**Nitrogen-doped crystals and their calculated distance to the site's neighbours, density of states near the Fermi level and substitution energy**

For 9 nitrogen-doped crystals, the distance to the site's neighbours, density of states near the Fermi level and substitution energy given below were obtained from PBEsol calculations performed with the unnamed plane-wave code.

```
crystal    crystal structure                     defect  mean distance to neighbours (Å)  DOS within 0.4 eV of the Fermi level (states/eV per atom)  substitution energy (eV)
Cr23C6                 Fm-3m  N-doped, cell of 29 atoms                            2.066                                                      0.848                    -0.458
Ti3C2F                 P-4m2  N-doped, cell of 24 atoms                            2.181                                                      0.711                    -2.205
Mo2C                   P-31m  N-doped, cell of 27 atoms                            2.079                                                      0.663                    -0.811
Ti8C5                   R-3m  N-doped, cell of 26 atoms                            2.128                                                      0.473                    -2.309
SrCaIr3O8                R3m  N-doped, cell of 26 atoms                            1.847                                                      0.462                     2.897
TiV3O8                  Cmmm  N-doped, cell of 24 atoms                            1.923                                                      0.407                     3.186
MnB2                  P6/mmm  N-doped, cell of 24 atoms                            1.581                                                      0.371                     2.007
In2FeS4               spinel  N-doped, cell of 28 atoms                            1.928                                                      0.369                     2.069
ThB2C                   R-3m  N-doped, cell of 24 atoms                            1.444                                                      0.305                     1.447
```

Among the crystals considered, N-doped Cr23C6 has the highest density of states near the Fermi level (0.848 states/eV per atom) and N-doped ThB2C the lowest (0.305 states/eV per atom). There is a tendency for the distance to the site's neighbours to increase along with the density of states near the Fermi level: crystals with a higher density of states near the Fermi level mostly have a larger distance to the site's neighbours. An exception is N-doped Cr23C6: its density of states near the Fermi level (0.848 states/eV per atom) is higher than that of N-doped Ti8C5 (0.473 states/eV per atom), yet its distance to the site's neighbours (2.066 Å) is smaller than that of N-doped Ti8C5 (2.128 Å). A similar density of states near the Fermi level does not imply a similar distance to the site's neighbours, as N-doped MnB2 (0.371 states/eV per atom, 1.581 Å) and N-doped In2FeS4 (0.369 states/eV per atom, 1.928 Å) show. Separating the 5 crystals that contain carbon from the others gives mean values of the density of states near the Fermi level of 0.600 states/eV per atom and 0.402 states/eV per atom, respectively. Each defect is taken to be neutral, and the energies refer to atoms added or removed by exchange with the pure elements.